Here you will find 8 sheets that contain sulfur together with their minimum direct gap, electron affinity and ionisation energy. Every value comes from an LDA calculation run in GPAW. Structure relaxation was done in an earlier step, using r2SCAN+rVV10.

| crystal | form | minimum direct gap (eV) | electron affinity (eV) | ionisation energy (eV) |
|---|---|---|---|---|
| MgSnP2S6 | single layer | 2.34 | 3.995 | 5.8 |
| WS2 | 5 layers | 1.75 | 4.314 | 5.4 |
| SnPS3 | 3 layers | 1.60 | 4.453 | 5.9 |
| PdS2 | 2 layers | 1.19 | 4.895 | 5.4 |
| GeSnSeS | 2 layers | 1.12 | 4.187 | 5.1 |
| Hf2TiS6 | 2 layers | 1.00 | 5.773 | 6.4 |
| Sc2Ge2S5 | single layer | 0.96 | 5.360 | 6.3 |
| CoSbS3 | 2 layers | 0.15 | 5.161 | 5.3 |

- On the whole, minimum direct gap and electron affinity move in opposite directions here: a larger minimum direct gap usually comes with a smaller electron affinity.
- The trend does not hold for SnPS3 and GeSnSeS. SnPS3 has a larger minimum direct gap than GeSnSeS (1.60 eV and 1.12 eV). Its electron affinity of 4.453 eV is still larger than the 4.187 eV of GeSnSeS.
- Hf2TiS6 and CoSbS3 form another exception. The minimum direct gap of Hf2TiS6 is 1.00 eV and that of CoSbS3 is 0.15 eV, so Hf2TiS6 has the larger minimum direct gap of the two. Its electron affinity, however, is larger: 5.773 eV for Hf2TiS6 against 5.161 eV for CoSbS3.
- Among the crystals in the table, MgSnP2S6 has the largest minimum direct gap at 2.34 eV, and CoSbS3 has the smallest at 0.15 eV.